Calculated bulk modulus, mean nearest-neighbour distance, Debye temperature and Poisson's ratio for crystals of space group Pm

For 10 crystals of space group Pm we calculated the bulk modulus, mean nearest-neighbour distance, Debye temperature and Poisson's ratio with PET-OMAD-S+D3(BJ) in UPET 0.3.1, and the table collects those values.

```
crystal         bulk modulus (GPa)  mean nearest-neighbour distance (Å)  elastic Debye temperature (K)  Poisson's ratio
Cd2Hg2Te3S                    48.7                                2.644                          139.2             0.39
In6SbAs4P                     57.2                                2.594                          225.6             0.32
Al2In4B2Sb3As5                66.0                                2.349                          264.0             0.31
Si2Ge3SnN8                   154.5                                1.786                          544.5             0.30
ScAl3B4N8                    228.5                                1.638                          902.8             0.30
Si3Ge2SnN8                   148.2                                1.774                          576.7             0.29
SiGe4SnN8                    142.9                                1.818                          526.4             0.29
Al3GaSb2As2                   62.0                                2.480                          300.2             0.28
Si5PbN8                      161.2                                1.760                          625.1             0.27
Y2Sc4GaInN8                  195.6                                2.231                          651.0             0.25
```

- The bulk modulus spans from 48.7 GPa for Cd2Hg2Te3S up to 228.5 GPa for ScAl3B4N8.
- Now compare Debye temperature with bulk modulus: crystals with a higher Debye temperature mostly have a higher bulk modulus too.
- Not every crystal fits, though. Si3Ge2SnN8 has a Debye temperature of 576.7 K against 544.5 K for Si2Ge3SnN8, but its bulk modulus, at 148.2 GPa, is lower than the 154.5 GPa of Si2Ge3SnN8.
- Averaged over the 6 crystals that contain nitrogen, the bulk modulus is 171.8 GPa, while the others come to 58.5 GPa.

Some of these crystals exist only on paper, and calculations like these cannot tell us which of them can be made.